Calculations with MACE-MPA-0 in MACE gave change in volume per atom and distance to the site's neighbours for 6 chromium-doped crystals that contain aluminium. The results are listed below.

```
crystal,crystal structure,defect,change in volume (%),mean distance to neighbours (Å)
AlNi,CsCl type,"Cr-doped, cell of 32 atoms",0.358,2.512
Al5Mo,R-3c,"Cr-doped, cell of 48 atoms",-0.284,2.754
Mn4Al11,P-1,"Cr-doped, cell of 30 atoms",0.501,2.630
AlRu,CsCl type,"Cr-doped, cell of 32 atoms",-0.441,2.561
Nb4Al3,P6/mmm,"Cr-doped, cell of 28 atoms",-0.862,3.058
TiAl4Mo,C2/m,"Cr-doped, cell of 24 atoms",-0.479,2.791
```

Crystals with a larger distance to the site's neighbours mostly have a smaller change in volume per atom. Cr-doped Al5Mo does not follow this. Its distance to the site's neighbours is larger than that of Cr-doped AlRu, 2.754 Å against 2.561 Å. Yet its change in volume per atom is larger: -0.284 % against -0.441 %. Cr-doped Mn4Al11 has the largest change in volume per atom in the table, 0.501 %. The smallest change in volume per atom belongs to Cr-doped Nb4Al3, with -0.862 %.